Minimum direct gaps of crystals that contain tin

The minimum direct gaps shown for these 14 crystals that contain tin are calculated values, obtained with LDA in FLEUR. These calculations start from structures that had already been relaxed with PBEsol. The mean atomic mass is not a calculated result. It follows directly from the chemical formula.

<table>
<tr><th>crystal</th><th>structure</th><th>mean atomic mass (u)</th><th>minimum direct gap (eV)</th></tr>
<tr><td>BaSnTe2</td><td>R-3m</td><td>127.81</td><td>1.212</td></tr>
<tr><td>CdSnSe2</td><td>R3m</td><td>97.27</td><td>0.680</td></tr>
<tr><td>TiSnPb2O6</td><td>Fm-3m</td><td>67.70</td><td>2.588</td></tr>
<tr><td>SnS2</td><td>I-42d</td><td>60.94</td><td>1.591</td></tr>
<tr><td>HfSn2O6</td><td>I4/mmm</td><td>56.88</td><td>0.932</td></tr>
<tr><td>SnF2</td><td>fluorite</td><td>52.24</td><td>3.326</td></tr>
<tr><td>Ti2SnPbO6</td><td>Fm-3m</td><td>51.76</td><td>1.242</td></tr>
<tr><td>Sr2SnO4</td><td>I4/mmm</td><td>51.14</td><td>3.212</td></tr>
<tr><td>SrSnO3</td><td>cubic perovskite</td><td>50.87</td><td>2.143</td></tr>
<tr><td>ZrSnO4</td><td>Cmmm</td><td>45.66</td><td>2.066</td></tr>
<tr><td>Sr2TiSnO6</td><td>P4/mmm</td><td>43.78</td><td>2.292</td></tr>
<tr><td>MgSnO3</td><td>R-3</td><td>38.20</td><td>2.886</td></tr>
<tr><td>MgSnO3</td><td>R32</td><td>38.20</td><td>2.341</td></tr>
<tr><td>Sc2ZnSnO6</td><td>P-6m2</td><td>37.00</td><td>0.576</td></tr>
</table>

Of all the crystals listed, SnF2 has the largest minimum direct gap (3.326 eV) and Sc2ZnSnO6 the smallest minimum direct gap (0.576 eV). There is no obvious trend linking minimum direct gap to mean atomic mass among these crystals.